Calculated mean nearest-neighbour distance, band gap and density of crystals of space group I-4m2 that contain arsenic

This table gives the mean nearest-neighbour distance, band gap and density for 11 crystals of space group I-4m2 that contain arsenic. The values come from calculations with PBE, done in SIESTA. The mean atomic mass is not a result of the calculations. It follows from the formula.

| crystal | mean nearest-neighbour distance (Å) | mean atomic mass (u) | band gap (eV) | density (g/cm³) |
|---|---|---|---|---|
| Y2AsPO8 | 1.7629 | 34.3 | 3.744 | 4.399 |
| Ga3AsN2 | 2.1077 | 52.0 | 0.000 | 5.598 |
| Ga5AsP4 | 2.4141 | 54.7 | 1.231 | 4.165 |
| Ga3As2P | 2.4604 | 65.0 | 0.546 | 4.652 |
| Al6GaAs7 | 2.4907 | 54.0 | 1.500 | 3.763 |
| CaFeCoAs2 | 2.4942 | 60.9 | 0.000 | 5.947 |
| NaFeNiAs2 | 2.5123 | 57.5 | 0.000 | 5.416 |
| Al3SbAs2 | 2.5448 | 58.8 | 1.135 | 3.752 |
| Al2Ga3Sb2As3 | 2.5623 | 73.1 | 0.194 | 4.564 |
| Al3BiAs2 | 2.5644 | 73.3 | 0.445 | 4.534 |
| In5AsP4 | 2.6079 | 77.3 | 0.238 | 4.668 |

The mean nearest-neighbour distance of In5AsP4 is 2.6079 Å, the largest in the table. The mean nearest-neighbour distance of Y2AsPO8 is 1.7629 Å, the smallest. In most cases, a larger mean nearest-neighbour distance goes with a higher mean atomic mass. NaFeNiAs2 does not fit the pattern when set beside Ga3As2P. Its mean nearest-neighbour distance is larger (2.5123 Å against 2.4604 Å). Its mean atomic mass is lower (57.5 u against 65.0 u).

As is usual for PBE, the calculated band gaps are likely smaller than measured ones. Volumes from PBE are usually slightly too large. So the densities come out slightly too low.